# Comparing lattice parameter a and formation energy among crystals of space group Pca2_1

The table below lists the lattice parameter a and formation energy of 12 crystals of space group Pca2_1. All values were calculated with PBEsol in VASP 6.6.1.

| crystal | a (Å) | formation energy (eV/atom) |
|---|---|---|
| MgZnSe2 | 7.0810 | -0.93 |
| HfSe2 | 6.6131 | -1.18 |
| PdTeSe | 6.3652 | -0.32 |
| TiSe2 | 6.3283 | -0.96 |
| PdPtSe4 | 6.1554 | -0.27 |
| LiSnNO | 5.7657 | -1.01 |
| CdSnO3 | 5.4097 | -1.43 |
| LiGeNO | 5.4048 | -1.29 |
| ZnSnO3 | 5.2638 | -1.60 |
| SnPbO3 | 5.2321 | -1.49 |
| LiSiNO | 5.1971 | -1.97 |
| CuSnO3 | 5.1321 | -1.19 |

The lattice parameter a ranges from 5.1321 Å for CuSnO3 to 7.0810 Å for MgZnSe2. In most cases, a crystal whose lattice parameter a is larger also has a formation energy that is higher. The trend does not hold for HfSe2 and PdPtSe4. Although the lattice parameter a of HfSe2 is larger (6.6131 Å compared with 6.1554 Å), its formation energy of -1.18 eV/atom is lower than the -0.27 eV/atom of PdPtSe4. Compare LiSiNO with CuSnO3. With a lattice parameter a of 5.1971 Å and 5.1321 Å respectively, they are very close in this respect, whereas the formation energy is -1.97 eV/atom for LiSiNO and -1.19 eV/atom for CuSnO3.